# Calculated maximum zone-centre phonon frequency without LO shift, formation energy, mean nearest-neighbour distance and minimum optical phonon frequency of crystals of space group P4/mmm

The following data cover 12 crystals of space group P4/mmm. For each crystal they give the maximum zone-centre phonon frequency without LO shift, formation energy, mean nearest-neighbour distance and minimum optical phonon frequency, calculated with LDA in SIESTA.

| crystal | max. phonon at Γ, no LO shift (cm⁻¹) | formation energy (eV/atom) | mean nearest-neighbour distance (Å) | min. optical phonon at Γ (cm⁻¹) |
|---|---|---|---|---|
| K2TaBiO6 | 748.1 | -2.21 | 2.1673 | -74 |
| Ba2TaPO6 | 647.3 | -2.98 | 2.1354 | -645 |
| Ca2MgAsN | 570.9 | -1.33 | 2.3982 | 60 |
| InBi2BrO4 | 548.6 | -1.62 | 2.3871 | 44 |
| YInN2 | 471.4 | -1.23 | 2.3746 | 121 |
| TiTaAl5Co | 387.2 | -0.25 | 2.6391 | 54 |
| CaMgS2 | 329.8 | -2.01 | 2.6962 | 114 |
| Ga2Ru | 286.7 | -0.28 | 2.5135 | 124 |
| CuIr | 267.6 | 0.30 | 2.5933 | 180 |
| Ta2CuW | 204.7 | 0.04 | 2.6975 | 105 |
| CsZn4Bi2As | 176.8 | -0.02 | 2.7972 | -55 |
| NaTlI2 | 117.6 | -1.24 | 3.4441 | 30 |

At 0.30 eV/atom, the formation energy of CuIr is the highest in the set. At -2.98 eV/atom, that of Ba2TaPO6 is the lowest. Crystals with a higher formation energy tend to have a lower maximum zone-centre phonon frequency without LO shift. TiTaAl5Co runs against this tendency when compared with NaTlI2. Its formation energy is higher, with -0.25 eV/atom as opposed to -1.24 eV/atom. Its maximum zone-centre phonon frequency without LO shift, however, is higher, with 387.2 cm⁻¹ as opposed to 117.6 cm⁻¹. A mean formation energy of -2.27 eV/atom is found for the 3 crystals that contain oxygen. The other crystals give a mean of -0.67 eV/atom. A structure with an imaginary phonon frequency is not stable in its present form. In the table, such frequencies appear as negative values.